For 10 crystals of space group R3, densities of states near the Fermi level were calculated with r2SCAN, using VASP 6.6.1. The results are collected below. All structures were taken from an earlier relaxation with PBE. The mean atomic masses were not computed but derived from the formulas.

```
crystal	DOS within 0.2 eV of the Fermi level (states/eV per atom)	mean atomic mass (u)
TiFe3O6	0.37	31
Ni4Si3Ge	0.33	49
Cu2MoSnS6	0.28	53
Co3PdSi3Ge	0.43	55
Ca3SiGe5	0.09	57
ScRuBi2O6	0.40	66
Co3PtSi3Ge	0.44	66
MnSnSe3	0.42	82
Nb3CoAgMo3	0.95	92
AgAu3Sn4	0.44	147
```

The highest density of states near the Fermi level belongs to Nb3CoAgMo3 with 0.95 states/eV per atom, the lowest density of states near the Fermi level to Ca3SiGe5 with 0.09 states/eV per atom. Most crystals with a higher mean atomic mass also have a higher density of states near the Fermi level, with some exceptions. Compare Ca3SiGe5 and TiFe3O6. With 57 u, the mean atomic mass of Ca3SiGe5 is higher than the 31 u of TiFe3O6, yet its density of states near the Fermi level, 0.09 states/eV per atom, is lower than 0.37 states/eV per atom. A further case is ScRuBi2O6 against Co3PdSi3Ge. Although ScRuBi2O6 has the higher mean atomic mass (66 u versus 55 u), its density of states near the Fermi level is lower, at 0.40 states/eV per atom compared with 0.43 states/eV per atom for Co3PdSi3Ge.